Here are 6 films that contain sulfur. The columns show electron affinity and minimum direct gap. These are calculated values. The method is PBEsol+D3, and the program is GPAW 26.7.0. These calculations used fixed structures. They had been relaxed earlier with r2SCAN.

| crystal | crystal structure | film | electron affinity (eV) | minimum direct gap (eV) |
|---|---|---|---|---|
| GaInS3(11-20) | R3c | 6.4 Å | 4.947 | 1.12 |
| ZnHgTeS(11-20) | P3m1 | 8.6 Å | 4.369 | 1.21 |
| MgBeHgS3(11-20) | P3m1 | 7.7 Å | 3.907 | 1.94 |
| Cd5SeS4(100) | Imm2 | 4.2 Å | 3.762 | 2.22 |
| BaCSNCl(010) | P2_1/m | 7.0 Å | 1.645 | 3.88 |
| BeS(10-10) | wurtzite | 14.8 Å | 1.550 | 4.97 |

Among these crystals, BeS(10-10) has the largest minimum direct gap. GaInS3(11-20) has the smallest one. Ranked by minimum direct gap, the crystals stand in exactly the opposite order to their ranking by electron affinity.